The table lists the elastic constant C33 and electron mean free path at 300 K of 11 crystals of three elements, calculated with PBEsol in the unnamed plane-wave code.

```
crystal   structure  C33 (GPa)  electron mean free path at 300 K (nm)
NiCu2Pt      P4/mmm     263.57                                   13.0
ZrAlNi2    P6_3/mmc     253.09                                    5.0
HfTiC2       P4/mmm     545.27                                   16.4
AlNi5As      P4/mmm     275.92                                   28.9
Ti3AlCu2     P4/mmm     190.47                                    4.2
Al2RuMo5      P-4m2     475.93                                    6.0
HfNbC2        P-3m1     651.89                                    2.2
AlCu6Rh       P-6m2     307.64                                   15.3
Ta2Al3Ni   P6_3/mmc     364.44                                   14.8
AlCu2Ru       P-3m1     336.15                                    4.6
TiIr2W       P4/mmm     456.81                                    4.9
```

At 651.89 GPa, the elastic constant C33 of HfNbC2 is the highest in the table. That of Ti3AlCu2, at 190.47 GPa, is the lowest. The electron mean free path at 300 K and the elastic constant C33 vary here without a clear connection.